The band gaps in the following table are calculated values. They were obtained with HSE06 in VASP 6.6.1 for 13 crystals of space group P-6m2. Note the two steps: the structures were relaxed with PBE+D3(BJ), and the properties were calculated afterwards with a different method. The mean atomic mass in the table is not a result of the calculations. It follows directly from the chemical formula.

\begin{tabular}{lrr}
\hline
crystal & band gap (eV) & mean atomic mass (u) \\
\hline
Al2PN & 1.175 & 25 \\
AlBAs2 & 0.000 & 47 \\
WMoO4 & 0.965 & 57 \\
WMoS4 & 1.357 & 68 \\
AlBSb2 & 0.000 & 70 \\
Ga2TeS & 0.680 & 75 \\
GaInSe2 & 1.290 & 86 \\
GaAuSeS & 0.000 & 94 \\
InSe & 1.032 & 97 \\
TaSeS & 0.000 & 97 \\
WMoSe4 & 1.282 & 99 \\
W3MoSe8 & 1.310 & 107 \\
HfWSe4 & 0.000 & 113 \\
\hline
\end{tabular}

For these crystals, knowing the band gap tells you little about the mean atomic mass. Among the crystals in the table, 4 contain molybdenum. Their mean band gap is 1.228 eV, compared with 0.464 eV for all others. The series WMoO4 0.965 eV, WMoS4 1.357 eV, WMoSe4 1.282 eV replaces one element by the next one down its group, yet the band gap goes up at some steps and down at others.